**Calculated entropy at 298 K, band gap and lattice parameter c of crystals of space group I-4m2 that contain sulfur**

The table below lists the entropy at 298 K, band gap and lattice parameter c of 10 crystals of space group I-4m2 that contain sulfur, all of which were calculated with PBEsol in VASP.

| crystal | entropy at 298 K (J/(K·mol of atoms)) | band gap (eV) | c (Å) |
|---|---|---|---|
| Mg2CdS3 | 29 | 2.36 | 17.015 |
| BeCd2Te2S | 37 | 0.93 | 18.292 |
| CdHg2S3 | 41 | 0.00 | 17.567 |
| MgZn2Se2S | 33 | 1.83 | 17.055 |
| ZnCd2Te2S | 42 | 0.58 | 18.376 |
| Zn3Te2S | 38 | 1.02 | 17.371 |
| Cd3Te2S | 44 | 0.50 | 18.669 |
| Zn2HgSe2S | 39 | 0.37 | 17.325 |
| Zn2CdSe2S | 36 | 1.02 | 17.247 |
| Zn2CdS3 | 32 | 1.56 | 16.714 |

At 44 J/(K·mol of atoms), the entropy at 298 K of Cd3Te2S is the highest in the table, whereas Mg2CdS3 has the lowest entropy at 298 K, with 29 J/(K·mol of atoms). There is a tendency in the table for a larger lattice parameter c to go together with a higher entropy at 298 K, even if not every crystal fits it. One exception can be seen when comparing BeCd2Te2S with Zn2HgSe2S. Although BeCd2Te2S has the larger lattice parameter c (18.292 Å against 17.325 Å), its entropy at 298 K of 37 J/(K·mol of atoms) is lower than that of Zn2HgSe2S, which is 39 J/(K·mol of atoms). Taking only the 4 crystals that contain tellurium, the mean entropy at 298 K is 40 J/(K·mol of atoms), while for the remaining crystals it is 35 J/(K·mol of atoms).